## Lattice parameter a and maximum atomic spin moment of crystals of the CdI2 type from calculation

I ran PBE+D3(BJ) calculations in GPAW for 8 crystals of the CdI2 type, and the table gives the lattice parameter a and maximum atomic spin moment that came out of them. The mean atomic mass is not a result of the calculations. It follows from the formula.

| crystal | a (Å) | mean atomic mass (u) | max. spin moment of an atom (μB) |
|---|---|---|---|
| CoO2 | 2.81 | 30.3 | 0.656 |
| FeSe2 | 3.41 | 71.3 | 1.419 |
| VI2 | 4.05 | 101.6 | 2.513 |
| VBr2 | 3.78 | 70.2 | 2.529 |
| VO2 | 2.88 | 27.6 | 0.957 |
| RuS2 | 3.38 | 55.1 | 0.316 |
| CuCl2 | 3.50 | 44.8 | 0.520 |
| CrBr2 | 3.76 | 70.6 | 3.449 |

A larger lattice parameter a usually goes with a higher mean atomic mass here. VBr2 and FeSe2 go against this: with 3.78 Å against 3.41 Å, VBr2 has the larger lattice parameter a, while its mean atomic mass (70.2 u) is lower than that of FeSe2 (71.3 u). The largest lattice parameter a in the table belongs to VI2, at 4.05 Å, and the smallest to CoO2, at 2.81 Å.